Crystals of space group P4/mmm that contain oxygen and their band gap and mean nearest-neighbour distance

This table contains 12 crystals of space group P4/mmm that contain oxygen. Their band gap and mean nearest-neighbour distance were computed with LDA in GPAW. The mean atomic mass follows from the composition and is therefore not a calculated result.

```
crystal	mean atomic mass (u)	band gap (eV)	mean nearest-neighbour distance (Å)
Ba2CaPbO	107.6	0.000	2.763
Sr6SnPbO2	88.4	0.000	2.729
LuBi2IO4	98.0	1.445	2.387
LuBi2BrO4	92.1	1.213	2.361
LuBi2ClO4	86.5	1.156	2.344
BaTiSO2	49.9	0.406	2.260
SrNbSO2	48.9	0.000	2.248
CaZnO2	34.4	0.926	2.231
Sr2ZrSnO6	48.1	4.016	2.184
CaTiSO2	30.4	0.822	2.171
SrCuO2	45.8	0.000	2.085
LiGaO2	27.2	0.892	1.924
```

As a rule, crystals whose mean nearest-neighbour distance is larger also have a higher mean atomic mass. One departure is seen for Sr6SnPbO2, whose mean nearest-neighbour distance of 2.729 Å is larger than the 2.387 Å of LuBi2IO4, while its mean atomic mass of 88.4 u is lower than the 98.0 u of LuBi2IO4.

Measured band gaps are usually larger than those calculated with LDA.